This table covers 8 crystals that contain bismuth. Its columns give the band gap and effective electron mass, computed with PBE using VASP 6.6.1. The atoms were not relaxed in these runs. That step had been done before, with PBEsol. Keep in mind that the mean atomic mass is not computed. It is fixed by the formula.

| crystal | band gap (eV) | mean atomic mass (u) | electron mass (mₑ) |
|---|---|---|---|
| LaAl2BiO6 (P4/nbm) | 2.988 | 49.78 | 0.60 |
| Ba2TaBiO6 (R-3) | 2.509 | 76.06 | 0.48 |
| LaAl2BiO6 (P4_2/mcm) | 2.934 | 49.78 | 0.47 |
| GaInBi2O6 (P-6m2) | 1.357 | 69.85 | 0.39 |
| LaAl2BiO6 (Imm2) | 3.015 | 49.78 | 0.37 |
| Sr3Bi2O8 (R-3m) | 1.228 | 62.22 | 0.28 |
| ScAlBi2O6 (P4/mmm) | 0.923 | 58.59 | 0.17 |
| BaCaMg4Bi4 (P2/m) | 0.448 | 111.05 | 0.05 |

The band gap and the effective electron mass tend to move together. A larger band gap usually comes with a larger effective electron mass. There can be exceptions. LaAl2BiO6 (Imm2) and Ba2TaBiO6 break the pattern. The band gap of LaAl2BiO6 (Imm2) is larger: 3.015 eV against 2.509 eV. But its effective electron mass is smaller: 0.37 mₑ against 0.48 mₑ.